### Point defects in crystals that contain sulfur: change in volume per atom and distance to the site's neighbours

Listed are 15 point defects in crystals that contain sulfur with their change in volume per atom and distance to the site's neighbours, as calculated with r2SCAN+rVV10 in the unnamed code.

```
crystal	crystal structure	defect	change in volume (%)	mean distance to neighbours (Å)
SnS2	P6_3mc	B-doped, cell of 24 atoms	-1.029	2.7071
GaCuHg2S4	I-4	Al-doped, cell of 32 atoms	-0.629	2.3053
Mg3Pb4Se4S3	R3m	As-doped, cell of 42 atoms	-0.394	2.8461
Mo4Se3S5	P3m1	5% As	-0.237	2.5315
Ga2In2Se3S	P3m1	Ge-doped, +1% biaxial strain in the (0001) plane, cell of 32 atoms	-0.022	2.5936
Ge4SnTe4S	R3m	I-doped, cell of 30 atoms	0.682	3.0307
AlAgHg2S4	I-42m	In-doped, cell of 32 atoms	0.940	2.5024
Al4SeC2S	I-4	Sb-doped, cell of 64 atoms	0.974	2.5771
HgS	zinc blende	6.25% Pb	1.849	2.7991
AlAgS2	P3m1	12.5% Se	2.114	2.4810
Hg5Te2Se2S	Cm	Bi-doped, cell of 30 atoms	2.171	2.8918
PdS	P4_2/m	In-doped, cell of 32 atoms	2.218	2.5678
Mo2TeSeS2	P3m1	Sb-doped, cell of 36 atoms	2.514	2.6273
WMoSe2S2	P-6m2	Bi-doped, cell of 24 atoms	3.360	2.8502
Cu3AsS4	Pmn2_1	I-doped, cell of 32 atoms	3.505	2.7129
```

Across these crystals, the distance to the site's neighbours gives no clear indication of the change in volume per atom. Similar distance to the site's neighbours does not mean similar change in volume per atom: B-doped SnS2 and I-doped Cu3AsS4 have 2.7071 Å and 2.7129 Å, but -1.029 % and 3.505 %. I-doped Cu3AsS4 has the largest change in volume per atom in the table, 3.505 %. The smallest change in volume per atom, -1.029 %, belongs to B-doped SnS2.